We start from a table of 9 crystals of space group P4mm that contain nitrogen. The columns give the density, mean nearest-neighbour distance and lattice parameter c, which were obtained from r2SCAN calculations run in GPAW. Note the difference in kind here: the mean atomic mass comes from the formula alone, not from the calculations.

| crystal | density (g/cm³) | mean nearest-neighbour distance (Å) | c (Å) | mean atomic mass (u) |
|---|---|---|---|---|
| ScAl2InN4 | 5.4 | 2.0115 | 8.575 | 34 |
| YSc2InN4 | 5.8 | 2.2378 | 9.312 | 44 |
| Y2ScInN4 | 6.1 | 2.2819 | 9.419 | 49 |
| Nb2CrMoN2 | 8.5 | 2.1235 | 7.594 | 60 |
| Hf2TiMoN4 | 10.6 | 2.1175 | 8.873 | 70 |
| Zr2TaWN2 | 10.8 | 2.2413 | 9.702 | 96 |
| ZrHf2MoN4 | 10.9 | 2.1792 | 9.037 | 75 |
| Ti2TaWN2 | 11.0 | 2.1723 | 7.914 | 81 |
| Hf2TaWN2 | 14.4 | 2.2529 | 9.552 | 125 |

There is a clear tendency here: where the lattice parameter c is larger, the mean nearest-neighbour distance is usually larger too. Compare ScAl2InN4 and Nb2CrMoN2. ScAl2InN4 has the larger lattice parameter c, 8.575 Å against 7.594 Å. But its mean nearest-neighbour distance, 2.0115 Å, is smaller than the 2.1235 Å of Nb2CrMoN2.

Likewise, compare Hf2TiMoN4 with Ti2TaWN2. Although Hf2TiMoN4 has the larger lattice parameter c of the two (8.873 Å against 7.914 Å), its mean nearest-neighbour distance is smaller (2.1175 Å against 2.1723 Å). Reading down the lattice parameter c column, Zr2TaWN2 has the largest value at 9.702 Å, and Nb2CrMoN2 has the smallest at 7.594 Å.